Distance to the site's neighbours and change in volume per atom of point defects in crystals that contain antimony

This table lists 11 point defects in crystals that contain antimony. For each one it gives the distance to the site's neighbours and change in volume per atom. All values were calculated with PBEsol in the unnamed code.

| crystal | crystal structure | defect | mean distance to neighbours (Å) | change in volume (%) |
|---|---|---|---|---|
| SrEuMg4Sb4 | P2/m | 12.5% Ge | 2.7106 | -2.32 |
| Al3In2Sb5 | R3m | 25% Si | 2.6307 | -1.89 |
| Pa3Sb4 | I-43d | 16.7% Zr | 3.0522 | -1.86 |
| Ga6InSb5As2 | R3m | 20% Se | 2.5484 | -0.95 |
| Mg3Sb2 | P-3m1 | Ag-doped, −1.5% biaxial strain in the (0001) plane, cell of 45 atoms | 3.0254 | -0.48 |
| MnSb | NiAs type | Cr-doped, cell of 32 atoms | 2.6949 | -0.26 |
| K5CuSb2 | R-3m | 14.3% Pb, +1.2% biaxial strain in the (0001) plane | 2.9438 | 0.30 |
| GdSb | rock salt | 12.5% Mg | 3.1904 | 0.35 |
| Ga3SbAsP | P3m1 | 11.1% Te | 2.6726 | 0.53 |
| AlIn3Sb3N | R3m | Si-doped, +1.2% biaxial strain in the (0001) plane, cell of 32 atoms | 2.5050 | 1.82 |
| Al5In2Sb6As | Cm | Pb-doped, cell of 28 atoms | 2.9313 | 2.71 |

In this set of crystals, the distance to the site's neighbours and the change in volume per atom don't show a clear connection. Here's a pair worth a look. Distance to the site's neighbours: 2.7106 Å for SrEuMg4Sb4 with 12.5% Ge, 2.6949 Å for Cr-doped MnSb. Close. Change in volume per atom: -2.32 % and -0.26 %. Not close.